### Computed density, formation energy and lattice parameter a for crystals of the CsCl type

The table below gives density, formation energy and lattice parameter a for 11 crystals of the CsCl type. All values were obtained from PET-OMat-S calculations carried out in UPET 0.3.1.

```
crystal  density (g/cm³)  formation energy (eV/atom)   a (Å)
ScPt              11.022                     -1.2123  3.3069
ScRu               7.321                     -0.4979  3.2115
AgCl               5.911                     -0.4279  3.4274
ZnRh              10.119                     -0.3671  3.0226
ScAg               6.249                     -0.2849  3.4372
BaZn               4.797                     -0.1775  4.1247
NbMo               9.263                     -0.0937  3.2350
InAg               8.544                      0.0415  3.5110
InBi               9.034                      0.0903  3.9044
CoCu               8.974                      0.2619  2.8299
CoOs              16.460                      0.3775  2.9293
```

No systematic connection between the density and the formation energy is apparent in these results. The values of the formation energy span a range between ScPt, at -1.2123 eV/atom, and CoOs, at 0.3775 eV/atom. The 3 crystals that contain scandium have a mean formation energy of -0.6650 eV/atom, the others one of -0.0369 eV/atom.